For 8 point defects in crystals that contain arsenic, the table gives outward shift of the neighbours and defect formation energy. The values come from MACE-MPA-0 calculations run in MACE.

```
crystal      crystal structure                                                                          defect  mean outward shift of neighbours (Å)  defect formation energy (eV)
Al2SbAs                   P3m1                            Al vacancy (next to 1 As and 3 Sb), cell of 35 atoms                                 −0.31                          1.82
Al2AsP                     R3m           P vacancy, +1.2% biaxial strain in the (0001) plane, cell of 27 atoms                                 −0.26                          3.71
GaAlAs2                     Cm                                      Al vacancy (site 1 of 3), cell of 35 atoms                                 −0.20                          3.17
In2AsP                     R3m                      As-on-In antisite (next to 1 As and 3 P), cell of 32 atoms                                 −0.05                          1.53
TaSiAs                  P4/nmm                                             Ta-on-As antisite, cell of 24 atoms                                 −0.01                          2.91
Al3In3SbAs5                 Cm                               Sb-on-In antisite (site 2 of 3), cell of 36 atoms                                  0.06                          1.13
In4Sb2AsP                 P3m1  Sb-on-As antisite, −0.75% biaxial strain in the (0001) plane, cell of 32 atoms                                  0.11                          0.42
Sc2ZrAs2Se2               Pmmm                     Sc-on-Se antisite (next to 2 Sc and 2 Zr), cell of 28 atoms                                  0.15                         −1.03
```

At the top of the range in defect formation energy stands the P vacancy in Al2AsP with 3.71 eV. At the bottom stands the Sc-on-Se antisite in Sc2ZrAs2Se2 with −1.03 eV. On the whole, outward shift of the neighbours runs against defect formation energy: where the defect formation energy is higher, the outward shift of the neighbours tends to be smaller. The Al vacancy in GaAlAs2 and the Al vacancy in Al2SbAs go against this: the Al vacancy in GaAlAs2 has the higher defect formation energy of the two (3.17 eV against 1.82 eV), yet its outward shift of the neighbours is larger, −0.20 Å against −0.31 Å. The mean defect formation energy is 2.46 eV among the 4 crystals that contain aluminium and 0.96 eV among the others.